### Crystals that contain chlorine: band gaps

In this section I turn to 14 crystals that contain chlorine. Their band gaps, as listed below, come from calculations with revPBE that I carried out in Quantum ESPRESSO. The crystal structures used here had previously been relaxed with PBEsol. Unlike the other columns, the mean atomic mass requires no calculation of the kind described here, since it is fixed by the formula.

| crystal | band gap (eV) | mean atomic mass (u) |
|---|---|---|
| Cs2MnTlCl6 (Fm-3m) | 0.000 | 74 |
| KNaWCl6 (F-43m) | 0.000 | 51 |
| Au4N3Cl3 (C2) | 0.473 | 94 |
| Cs2TeI3Cl3 (R3m) | 1.954 | 98 |
| In4BrCl3 (P4/mmm) | 0.905 | 81 |
| Cs2CdSnBr5Cl (Amm2) | 0.605 | 93 |
| Cs3ZnCl5 (I4/mcm) | 4.734 | 71 |
| NaAgCl2 (R3m) | 2.265 | 50 |
| K2PtCl4 (P4/mmm) | 1.957 | 59 |
| KAgWCl6 (F-43m) | 0.000 | 60 |
| FeAsCl (Pmn2_1) | 0.420 | 55 |
| Cu2AsCl (P3m1) | 0.000 | 59 |
| LiTaNCl (P-6m2) | 0.000 | 59 |
| Li5NCl2 (R-3m) | 2.151 | 15 |

Similar mean atomic masses do not imply similar band gaps, as K2PtCl4 and KAgWCl6 show: 59 u and 60 u in mean atomic mass, but 1.957 eV and 0.000 eV in band gap. For these crystals, mean atomic mass and band gap seem to vary independently of one another. I note that revPBE tends to give band gaps below the measured values.